Table of gap between filled and empty levels and maximum shift of a host atom for selenium interstitials in crystals that contain sulfur

Listed below are 9 selenium interstitials in crystals that contain sulfur with their gap between filled and empty levels and maximum shift of a host atom. All values were calculated with PBE+D3(BJ) in VASP.

| crystal | crystal structure | defect | gap between filled and empty levels (eV) | max. shift of a host atom (Å) |
|---|---|---|---|---|
| WMoSe2S2 | P3m1 | Se interstitial, cell of 25 atoms | 0.042 | 1.76 |
| W3MoSe4S4 | Cm | Se interstitial, cell of 25 atoms | 0.303 | 1.78 |
| GaIn5Se5S | P3m1 | Se interstitial, cell of 37 atoms | 0.344 | 1.01 |
| W3Se2S4 | P3m1 | Se interstitial, cell of 37 atoms | 0.350 | 1.70 |
| W4Se7S | P3m1 | Se interstitial, cell of 37 atoms | 0.376 | 1.59 |
| SiSnSe2S2 | Pm | Se interstitial, cell of 25 atoms | 0.428 | 0.71 |
| HfSnSe2S2 | P2/m | Se interstitial, cell of 25 atoms | 0.432 | 1.56 |
| Sn2Se3S | Pm | Se interstitial, cell of 25 atoms | 0.442 | 0.61 |
| ZrHf2Se3S3 | P3m1 | Se interstitial, cell of 37 atoms | 0.474 | 1.23 |

The gap between filled and empty levels is largest for the Se interstitial in ZrHf2Se3S3 (0.474 eV) and smallest for the Se interstitial in WMoSe2S2 (0.042 eV). Where the maximum shift of a host atom is larger, the gap between filled and empty levels is mostly smaller. An exception is seen with the Se interstitial in W4Se7S and the Se interstitial in GaIn5Se5S: the Se interstitial in W4Se7S has the larger maximum shift of a host atom (1.59 Å against 1.01 Å), yet its gap between filled and empty levels (0.376 eV) is larger than that of the Se interstitial in GaIn5Se5S (0.344 eV). A further exception is found for the Se interstitial in ZrHf2Se3S3 and the Se interstitial in SiSnSe2S2: the Se interstitial in ZrHf2Se3S3 has the larger maximum shift of a host atom (1.23 Å against 0.71 Å), yet its gap between filled and empty levels is larger than that of the Se interstitial in SiSnSe2S2 (0.474 eV against 0.428 eV). For the 4 crystals that contain tungsten, the mean gap between filled and empty levels is 0.268 eV. For the remaining ones, it is 0.424 eV.